Density and volume per atom for a set of crystals of space group P6_3/mmc

The table lists the density and volume per atom of 14 crystals of space group P6_3/mmc, calculated with PBEsol in VASP.

| crystal | density (g/cm³) | volume per atom (Å³) |
|---|---|---|
| CsCrI3 | 5.1 | 36.92 |
| CsCaBr3 | 3.8 | 36.35 |
| Pb2Bi | 11.3 | 30.46 |
| ZnTe | 5.7 | 28.13 |
| Ba2Mn2Bi2O | 7.0 | 27.79 |
| Ba2Mn2Sb2O | 5.8 | 26.23 |
| Tl2S | 9.4 | 25.95 |
| Ba2Mn2As2O | 5.6 | 23.39 |
| Ag2AuSn3 | 9.5 | 22.44 |
| ZrAl2 | 4.6 | 17.35 |
| AlBiO3 | 7.4 | 12.79 |
| NiPtSi | 12.6 | 12.39 |
| Nb3Al3C5 | 5.7 | 11.05 |
| VBe2 | 4.0 | 9.49 |

CsCrI3 has the largest volume per atom, 36.92 Å³, and VBe2 the smallest, 9.49 Å³. The density does not follow the volume per atom in any clear way here. To obtain the density in g/cm³, take the mean atomic mass in u, divide by the volume per atom in Å³ and multiply by 1.6605. The series Ba2Mn2As2O 23.39 Å³, Ba2Mn2Sb2O 26.23 Å³, Ba2Mn2Bi2O 27.79 Å³ replaces one element by the next in its group, and each step raises the volume per atom.